**Calculated maximum shift of a host atom and defect formation energy for point defects in crystals that contain germanium**

The table lists the maximum shift of a host atom and defect formation energy of 16 point defects in crystals that contain germanium, calculated with r2SCAN in the unnamed code.

| crystal | crystal structure | defect | max. shift of a host atom (Å) | defect formation energy (eV) |
|---|---|---|---|---|
| RhGe | Pnma | Ge vacancy, cell of 31 atoms | 0.100 | 3.0 |
| GeBi2O5 | Cmc2_1 | O vacancy (1-fold site), cell of 31 atoms | 0.223 | 3.1 |
| Sc4Co7Ge6 | Im-3m | Ge vacancy, cell of 33 atoms | 0.206 | 3.5 |
| Si3GeO8 | P2/m | Si-on-Ge antisite, cell of 48 atoms | 0.080 | -3.3 |
| Ba4Mg2In2Si3Ge | Fmm2 | Mg interstitial, cell of 25 atoms | 0.585 | 0.5 |
| BaAlGeF | P4/nmm | Cu interstitial, cell of 33 atoms | 0.442 | 1.8 |
| ThGeSe | I4/mmm | Se vacancy, cell of 29 atoms | 0.062 | 4.5 |
| Si2GeSnC2 | P3m1 | Ge-on-Si antisite (next to 4 C), cell of 24 atoms | 0.095 | 0.7 |
| WGe2 | I4/mmm | W vacancy, cell of 47 atoms | 0.054 | 1.2 |
| ZrGeTe4 | Cmc2_1 | Ge-on-Zr antisite, cell of 36 atoms | 0.542 | 4.3 |
| SiGe2C | P3m1 | Ge-on-Si antisite (next to 4 C), cell of 32 atoms | 0.114 | 0.5 |
| Ge2Sn4Te3Se3 | Pm | Se vacancy (site 1 of 3), cell of 23 atoms | 1.562 | 2.4 |
| LaPd2Ge2 | I4/mmm | La-on-Pd antisite, cell of 25 atoms | 0.314 | 1.5 |
| Zr3GeO8 | I-42m | O vacancy (3-fold site), cell of 47 atoms | 0.137 | 6.4 |
| SiGe3Sn2 | P3m1 | Ge interstitial, cell of 25 atoms | 1.562 | 3.0 |
| SiGe2Sn | Pm | Si interstitial, cell of 25 atoms | 2.117 | 3.2 |

The defect formation energy does not follow the maximum shift of a host atom in any clear way for these crystals. The largest maximum shift of a host atom belongs to the Si interstitial in SiGe2Sn, at 2.117 Å, while the W vacancy in WGe2 has the smallest, at 0.054 Å. Taking the 4 crystals that contain tin separately, their mean maximum shift of a host atom is 1.334 Å, compared with 0.238 Å for the remaining crystals. The defects are neutral, and their energies are given for atoms exchanged with the pure elements.